For this table we took 16 crystals that contain tin and ran PBE calculations in CP2K to get their density and mean nearest-neighbour distance. The mean atomic mass in the table was not a calculated result. It followed directly from the formula.

| crystal | structure | mean atomic mass (u) | density (g/cm³) | mean nearest-neighbour distance (Å) |
|---|---|---|---|---|
| In5Ag4Sn3 | Cm | 113.5 | 7.9 | 2.98 |
| Si3GeSn4 | Cm | 79.0 | 4.6 | 2.53 |
| SiGe3Sn2 | Cmc2_1 | 80.6 | 4.9 | 2.52 |
| TiSnSe4 | I-4m2 | 80.4 | 4.6 | 2.58 |
| SiGeSnSe6 | P2 | 77.0 | 3.4 | 2.38 |
| Si6GeSn | P-42m | 45.0 | 3.3 | 2.42 |
| CaSn2PbO6 | Amm2 | 58.1 | 6.9 | 2.17 |
| SnSe2 | P6_222 | 92.2 | 3.5 | 2.60 |
| TiWSn4 | Fdd2 | 117.8 | 8.9 | 2.86 |
| Ge3Sn | P-3m1 | 84.1 | 5.2 | 2.54 |
| HfSnO4 | P4/mmm | 60.2 | 8.9 | 2.21 |
| Zn4SnO5 | I-4 | 46.0 | 5.5 | 2.05 |
| BaCaSn2O6 | Imm2 | 51.1 | 5.9 | 2.19 |
| ZrSi2SnO8 | Pm | 32.8 | 5.2 | 1.88 |
| Au5PdSn2 | Pmm2 | 166.1 | 14.4 | 2.93 |
| GeSnPb4 | P3m1 | 170.0 | 7.2 | 2.90 |

We saw mean atomic mass follow mean nearest-neighbour distance in the main, so that a larger mean nearest-neighbour distance usually went with a higher mean atomic mass. One exception was Si6GeSn against CaSn2PbO6. Si6GeSn had the larger mean nearest-neighbour distance (2.42 Å against 2.17 Å), yet its mean atomic mass was lower, 45.0 u against 58.1 u.

Another case like that was In5Ag4Sn3 versus GeSnPb4. The mean nearest-neighbour distance of In5Ag4Sn3 came out at 2.98 Å and that of GeSnPb4 at 2.90 Å, so In5Ag4Sn3 was ahead there, but the mean atomic mass of In5Ag4Sn3 was lower at 113.5 u, compared with 170.0 u for GeSnPb4. Of all the crystals, In5Ag4Sn3 had the largest mean nearest-neighbour distance, 2.98 Å, and ZrSi2SnO8 had the smallest mean nearest-neighbour distance, 1.88 Å.